The table lists 9 crystals that contain zirconium with their density of states near the Fermi level, mean nearest-neighbour distance and density. All values were calculated with r2SCAN in the unnamed code.

| crystal | DOS within 0.2 eV of the Fermi level (states/eV per atom) | mean nearest-neighbour distance (Å) | density (g/cm³) |
|---|---|---|---|
| ZrTaSiN (R3m) | 0.2 | 2.325 | 8.9 |
| Zr2SiC (Pmmn) | 0.2 | 2.382 | 5.7 |
| Zr3Ti3C4 (P3m1) | 0.3 | 2.183 | 5.5 |
| ZrSiGe (F222) | 0.3 | 2.694 | 6.1 |
| ZrTi3NbN5 (I4mm) | 0.4 | 2.113 | 6.4 |
| Zr3NbN4 (Pm-3m) | 0.4 | 2.271 | 7.5 |
| ZrCuF6 (Fm-3m) | 0.5 | 2.000 | 3.5 |
| Zr3AlIn2 (P4/mmm) | 0.6 | 3.042 | 7.0 |
| Zr2Sb (I4/mmm) | 0.7 | 2.933 | 7.4 |

Consider the 3 crystals that contain silicon. Their mean density of states near the Fermi level is 0.2 states/eV per atom. The remaining crystals average 0.5 states/eV per atom. Here the density of states near the Fermi level does not follow the mean nearest-neighbour distance in any clear way.